## Crystals that contain bromine: maximum zone-centre phonon frequency without LO shift and band gap

Listed are 7 crystals that contain bromine together with their maximum zone-centre phonon frequency without LO shift and band gap. The values were calculated in Quantum ESPRESSO 7.5 with PBE. With PBE, calculated band gaps tend to fall below measured values.

| crystal | structure | max. phonon at Γ, no LO shift (cm⁻¹) | band gap (eV) |
|---|---|---|---|
| RbSrIBr2 | P4/mmm | 164.0 | 3.691 |
| Ag2HBr | P4/nmm | 1597.3 | 1.200 |
| Rb3BrCl2 | P-6m2 | 149.0 | 4.229 |
| GePbBr4 | C2/m | 115.5 | 2.195 |
| K3BrCl2 | Immm | 137.3 | 4.624 |
| Ag2BrCl | P4/nmm | 172.5 | 0.715 |
| LiBr | NiAs type | 383.2 | 4.887 |

The maximum zone-centre phonon frequency without LO shift does not appear to follow the band gap in any systematic way for the crystals listed here. Of all entries, the band gap is largest for LiBr and smallest for Ag2BrCl, the values being 4.887 eV and 0.715 eV respectively.